# Values of density of states near the Fermi level and formation energy in a set of crystals of three elements

The table lists the density of states near the Fermi level and formation energy of 7 crystals of three elements, calculated with r2SCAN in the unnamed code. The mean atomic mass was obtained from the formula of each crystal, not calculated.

| crystal | DOS within 0.2 eV of the Fermi level (states/eV per atom) | mean atomic mass (u) | formation energy (eV/atom) |
|---|---|---|---|
| InBC (P6_3/mmc) | 0.23 | 45.88 | 0.38 |
| TiMoN (I4_1md) | 0.69 | 52.61 | -0.91 |
| Si2GeSn (P-6m2) | 0.11 | 61.88 | 0.13 |
| TaMo2N3 (P-62m) | 0.53 | 69.15 | -0.72 |
| HfNiSi2 (Pmn2_1) | 0.26 | 73.34 | -0.57 |
| TaWSi4 (P4/mmm) | 0.20 | 79.52 | -0.35 |
| Ba2CuTe3 (P-6) | 0.96 | 120.17 | -0.99 |

Si2GeSn sits at the bottom of the density of states near the Fermi level range with 0.11 states/eV per atom, and Ba2CuTe3 at the top with 0.96 states/eV per atom. Crystals with a higher formation energy tend to have a lower density of states near the Fermi level. Compared with Si2GeSn, InBC has a higher formation energy (0.38 eV/atom versus 0.13 eV/atom) and yet a higher density of states near the Fermi level (0.23 states/eV per atom versus 0.11 states/eV per atom). Grouping the crystals by whether they contain silicon gives a mean density of states near the Fermi level of 0.19 states/eV per atom for the 3 that do and 0.60 states/eV per atom for the others.